Below you find the surface energy and band gap for 14 films with (010) faces that contain tellurium. The numbers are calculated values. We used PBEsol in GPAW.

| crystal | crystal structure | film | surface energy (J/m²) | band gap (eV) |
|---|---|---|---|---|
| Sc2Sb2Te5Se(010) | Cm | 8.0 Å | 0.56 | 0.323 |
| Ge4TeSeS2(010) | Cm | 9.9 Å | 0.35 | 0.634 |
| Cd5HgTe3Se3(010) | Cm | 6.7 Å | 0.31 | 1.231 |
| Ta2GeTe(010) | Imm2 | 3.6 Å | 1.73 | 0.000 |
| Sn3Te2Se(010) | C2/m | 13.1 Å | 0.33 | 0.337 |
| Ge2SnTe3(010) | Cm | 6.4 Å | 0.43 | 0.478 |
| RuTe2(010) | Pnnm | 16.0 Å | 1.17 | 0.000 |
| VNiTe4(010) | P2_1/m | 5.4 Å | 0.56 | 0.000 |
| Cd3HgTe4(010) | Cm | 4.6 Å | 0.20 | 2.065 |
| ZnBe2CdTe3Se(010) | Cm | 8.2 Å | 0.37 | 2.107 |
| FeTe2(010) | Pnnm | 15.4 Å | 1.07 | 0.000 |
| Pb2TeS(010) | C2/m | 17.6 Å | 0.40 | 0.778 |
| Mg2Cd3Te3Se2(010) | Cm | 6.7 Å | 0.37 | 1.840 |
| BiSbTe2S(010) | Cm | 4.2 Å | 0.26 | 1.200 |

Compare the band gap with the surface energy. On the whole, a larger band gap comes with a lower surface energy. Take ZnBe2CdTe3Se(010) and BiSbTe2S(010). The band gap of ZnBe2CdTe3Se(010) is larger, 2.107 eV against 1.200 eV. But its surface energy is higher, 0.37 J/m² against 0.26 J/m².

Pb2TeS(010) against Sn3Te2Se(010) breaks the tendency too. The band gap is 0.778 eV for Pb2TeS(010) and 0.337 eV for Sn3Te2Se(010), so Pb2TeS(010) has the larger band gap. Even so, Pb2TeS(010) has the higher surface energy, with 0.40 J/m² against 0.33 J/m². The 4 crystals that contain cadmium have a mean band gap of 1.811 eV. For the others the mean is 0.375 eV.